For 15 crystals that contain tellurium, the mean nearest-neighbour distance and Poisson's ratio given below were calculated with MACE-MPA-0 using MACE.

| crystal | structure | mean nearest-neighbour distance (Å) | Poisson's ratio |
|---|---|---|---|
| KDyTe2 | R-3m | 3.2212 | 0.255 |
| ThBaTe4 | C2/m | 3.1914 | 0.348 |
| Pb4TeS3 | Pm-3m | 3.0927 | 0.286 |
| MnGe3TeSe3 | P4/mmm | 2.8376 | 0.271 |
| Mg4CdTe5 | R3m | 2.8149 | 0.347 |
| MgZnCd2Hg2Te6 | C2 | 2.7995 | 0.330 |
| Bi2Sb2Te3Se3 | Pm | 2.7811 | 0.357 |
| Au4TeSe5 | I4/m | 2.7506 | 0.367 |
| Cs2K3NaTeO2 | P-4m2 | 2.7200 | 0.309 |
| MgHgTeSe | P3m1 | 2.6922 | 0.327 |
| Na6Te5O | P31m | 2.6908 | 0.370 |
| Mg3Te2Se | Imm2 | 2.6710 | 0.344 |
| Li2HgSiTeSe3 | P1 | 2.4547 | 0.304 |
| Zn3Be3TeSe5 | Cm | 2.3388 | 0.288 |
| TeSO6 | R-3 | 1.7212 | 0.145 |

The Poisson's ratio ranges from 0.145 for TeSO6 to 0.370 for Na6Te5O. No clear link between Poisson's ratio and mean nearest-neighbour distance can be seen in these values. Although the Poisson's ratio of Pb4TeS3 (0.286) is close to that of Zn3Be3TeSe5 (0.288), their mean nearest-neighbour distances differ clearly: 3.0927 Å against 2.3388 Å.